The table lists the change in volume per atom, distance to the site's neighbours and density of states near the Fermi level of 20 point defects in crystals that contain titanium, calculated with r2SCAN in VASP.

| crystal | crystal structure | defect | change in volume (%) | mean distance to neighbours (Å) | DOS within 0.4 eV of the Fermi level (states/eV per atom) |
|---|---|---|---|---|---|
| TiCo2Sn | Heusler | Al-doped, cell of 32 atoms | -1.449 | 2.54 | 0.282 |
| HfTi2TaSi8 | Pm | V-doped, cell of 24 atoms | -0.922 | 2.66 | 0.378 |
| Ti4TeS3 | P-6m2 | 6.25% W | -0.403 | 2.47 | 0.697 |
| Ti2TaSiC2 | P-6m2 | 25% W | -0.117 | 2.19 | 0.377 |
| Ti2MoSi2 | P4/mbm | W-doped, cell of 30 atoms | -0.092 | 2.56 | 0.449 |
| HfTi3N4 | R-3m | O-doped, cell of 32 atoms | 0.191 | 2.26 | 0.385 |
| Ti3Cu | Cu3Au type | Ta-doped, cell of 32 atoms | 0.218 | 2.81 | 1.358 |
| ZrHf2TiN4 | P2/m | 6.25% O | 0.292 | 2.35 | 0.349 |
| TiNbIr2O8 | Cmmm | N-doped, cell of 24 atoms | 0.375 | 1.97 | 0.231 |
| Ti5NbN6 | P-3m1 | Hf-doped, cell of 48 atoms | 0.400 | 2.20 | 0.412 |
| Hf2TiCN2 | P-3m1 | Sn-doped, cell of 24 atoms | 0.704 | 2.27 | 0.329 |
| TiMoCN | P3m1 | B-doped, cell of 32 atoms | 0.716 | 2.22 | 0.489 |
| Ti5C2N3 | C2/m | 16.7% B | 1.738 | 2.17 | 0.289 |
| TiRuO4 | P-42_1m | 12.5% N | 2.375 | 2.06 | 0.490 |
| TiNiSi4 | P4/mmm | Pt-doped, cell of 24 atoms | 2.445 | 2.46 | 0.305 |
| Hf2Ti2AlN3 | P6_3/mmc | 5.56% As | 2.896 | 2.48 | 0.279 |
| Hf3TiC4 | Pm-3m | Si-doped, cell of 32 atoms | 3.004 | 2.45 | 0.141 |
| TiNbO4 | Pmma | Zr-doped, cell of 24 atoms | 3.041 | 2.03 | 0.569 |
| Ti5NbC3N3 | Cm | 16.7% Se | 6.463 | 2.45 | 0.325 |
| ZrTi3NbN5 | I4mm | 20% S | 13.744 | 2.57 | 0.394 |

The distance to the site's neighbours and the change in volume per atom show no clear relation in this table. ZrTi3NbN5 with 20% S has the largest change in volume per atom, at 13.744 %. Al-doped TiCo2Sn has the smallest, at -1.449 %.